This table collects calculated volume per atom, Debye temperature and formation energy for 13 crystals of space group Pmm2, obtained with PBEsol as implemented in VASP 6.6.1. The mean atomic mass is not a result of the calculations but follows directly from the formula.

| crystal | volume per atom (Å³) | elastic Debye temperature (K) | formation energy (eV/atom) | mean atomic mass (u) |
|---|---|---|---|---|
| Hg4TeSe3 | 30.35 | 142.62 | −0.1793 | 145.9 |
| Cd4TeSe3 | 29.64 | 174.23 | −0.5057 | 101.8 |
| Zn3HgTe2Se2 | 26.66 | 206.55 | −0.4109 | 101.2 |
| MgZnHg2Se4 | 26.54 | 182.42 | −0.5513 | 100.8 |
| SiGe2Pb | 25.98 | 255.87 | 0.2445 | 95.1 |
| SiGe2Sn | 24.80 | 325.65 | 0.0785 | 73.0 |
| Zn4TeSe3 | 23.73 | 258.99 | −0.5845 | 78.3 |
| In3BAs2P2 | 22.54 | 269.38 | −0.0020 | 70.9 |
| Ta2WMoP4 | 14.82 | 487.26 | −0.7980 | 95.7 |
| Al3Ir | 14.35 | 341.87 | −0.4471 | 68.3 |
| CuRu3 | 12.97 | 452.79 | 0.2408 | 91.7 |
| SrTi2PbO6 | 12.13 | 480.83 | −2.8481 | 48.7 |
| VMoN2 | 9.16 | 870.50 | −0.9940 | 43.7 |

Where the Debye temperature is higher, the volume per atom is in most cases smaller. For Ta2WMoP4 and CuRu3, the tendency is reversed. Although Ta2WMoP4 has the higher Debye temperature (487.26 K against 452.79 K), its volume per atom of 14.82 Å³ is larger than that of CuRu3, 12.97 Å³.